Lattice parameter c, density of states near the Fermi level, degree of spin polarisation near the Fermi level and volume per atom of crystals of space group P4/m

For each of 8 crystals of space group P4/m, the table gives lattice parameter c, density of states near the Fermi level, degree of spin polarisation near the Fermi level and volume per atom. These are PBEsol results obtained with VASP.

```
crystal,c (Å),DOS within 0.2 eV of the Fermi level (states/eV per atom),degree of spin polarisation (%),volume per atom (Å³)
Co4PdPt5,2.6835,1.43,57.9,13.5
Mn5Co4Pd,2.8588,0.82,76.3,11.8
Fe5Co4Pd,2.8163,0.95,70.0,11.4
LaNdB4C4,3.8236,0.70,75.5,11.0
Co4Ni5Pd,2.5394,1.40,78.8,11.0
MnFeW4B4,3.1588,0.44,16.9,10.4
MnFeMo4B4,3.1385,0.47,15.8,10.3
CaMnB4C4,3.4448,0.12,3.9,9.7
```

Degree of spin polarisation near the Fermi level: maximum 78.8 % (Co4Ni5Pd), minimum 3.9 % (CaMnB4C4). Density of states near the Fermi level and degree of spin polarisation near the Fermi level tend to rise together: where density of states near the Fermi level is higher, degree of spin polarisation near the Fermi level is mostly higher. Against the tendency: density of states near the Fermi level 1.43 states/eV per atom for Co4PdPt5 and 0.82 states/eV per atom for Mn5Co4Pd, degree of spin polarisation near the Fermi level 57.9 % and 76.3 %. The degree of spin polarisation near the Fermi level of Co4PdPt5 is thus lower despite its higher density of states near the Fermi level. Mean degree of spin polarisation near the Fermi level: 28.0 % for the 4 crystals that contain boron, 70.8 % for the rest.